A look at band gap and effective hole mass in crystals of four elements

For 9 crystals of four elements, the band gap and effective hole mass listed here come from calculations with PBEsol, carried out in Quantum ESPRESSO. The geometry of each crystal came from an earlier relaxation with r2SCAN, a method other than the one used for the values here. One column stands apart: the mean atomic mass is read off the formula, not obtained from the calculations. With PBEsol, calculated band gaps tend to come out smaller than those found in measurements.

```
crystal    structure  mean atomic mass (u)  band gap (eV)  hole mass (mₑ)
Zn2CdHgS4         Cm                  71.5          0.726           0.278
SrCaC2O6      Pmc2_1                  24.8          4.791           3.859
YScIn2N4          Cm                  52.4          1.115           0.559
Zr2SiGeO8        I-4                  34.3          4.053           1.507
MgSiSnO5        Amm2                  31.4          2.433           2.673
ScGaIn2N4         Cm                  50.0          1.004           0.519
BaTiSO2       P4/mmm                  49.9          0.553           0.591
SrMgC2O6      Pmc2_1                  23.2          4.299           2.322
CaTiSO2       P4/mmm                  30.4          0.841           1.426
```

In most cases, the crystals with the larger effective hole mass turn out to be the ones with the lower mean atomic mass. The comparison between SrCaC2O6 and SrMgC2O6 breaks the pattern. The effective hole mass is 3.859 mₑ for SrCaC2O6 and 2.322 mₑ for SrMgC2O6, but the mean atomic mass of SrCaC2O6, 24.8 u, is higher than the 23.2 u found for SrMgC2O6. The 6 crystals in the table that contain oxygen have a mean effective hole mass of 2.063 mₑ, compared with 0.452 mₑ for the rest. The largest effective hole mass in the table belongs to SrCaC2O6, at 3.859 mₑ, while Zn2CdHgS4 sits at the other end with 0.278 mₑ.